# Computed surface energy and mean nearest-neighbour distance for films that contain scandium

This table gives calculated values, not measured ones: the surface energy and mean nearest-neighbour distance of 12 films that contain scandium, obtained with PET-OMAD-S in UPET.

| crystal | crystal structure | film | surface energy (J/m²) | mean nearest-neighbour distance (Å) |
|---|---|---|---|---|
| LiSc2Pt(110) | Heusler | 9.2 Å | 1.273 | 2.7243 |
| YSc4N5(100) | C2/m | 4.7 Å | 3.188 | 2.0304 |
| ScB2N3(100) | C2/m | 10.9 Å | 0.410 | 1.5796 |
| MgScGaO4(11-20) | R3m | 6.7 Å | 1.228 | 1.9245 |
| ScAlAs2(11-20) | R-3m | 3.8 Å | 0.768 | 2.4762 |
| ScN(001) | rock salt | 8.9 Å | 1.360 | 2.1724 |
| ScNbSi2(010) | Pmc2_1 | 10.4 Å | 1.918 | 2.5147 |
| Y2ScInN4(11-20) | R-3m | 8.5 Å | 2.208 | 2.2113 |
| Y2ScAlN4(11-20) | R3m | 4.9 Å | 2.457 | 2.1061 |
| ScCuSi(10-10) | P-62m | 5.5 Å | 1.998 | 2.5191 |
| YScIn2N4(010) | C2/m | 8.4 Å | 2.058 | 2.2065 |
| Sc6As2S(010) | C2/m | 7.4 Å | 1.363 | 2.5879 |

We find no clear link between the surface energy and the mean nearest-neighbour distance in this set.